**Drude plasma energy and volume per atom across crystals of two elements**

We look at 9 crystals of two elements. Their Drude plasma energy and volume per atom were calculated with r2SCAN. The code was VASP 6.6.1. Unlike the other columns, the mean atomic mass is not computed. The formula gives it.

```
crystal,structure,Drude plasma energy (eV),volume per atom (Å³),mean atomic mass (u)
LiCu,P4/mmm,7.9,12.565,35.24
Al3W2,I4/mmm,4.3,15.313,89.73
AlMo3,Immm,4.9,15.397,78.71
MgPd,CsCl type,7.7,15.697,65.36
LaN2,fluorite,5.4,16.471,55.64
SrSi2,P6/mmm,5.9,22.692,47.93
CsO2,I4/mmm,1.7,23.058,54.97
Y2B,R-3m,2.7,26.593,62.87
Y2Si,R-3m,2.7,30.166,68.63
```

Sort the crystals by volume per atom. The Drude plasma energy then mostly falls along the list. So a larger volume per atom tends to go with a lower Drude plasma energy. SrSi2 and Al3W2 are one exception. The volume per atom of SrSi2 is larger (22.692 Å³ against 15.313 Å³). But its Drude plasma energy is higher (5.9 eV against 4.3 eV). The Drude plasma energy ranges from 1.7 eV for CsO2 to 7.9 eV for LiCu.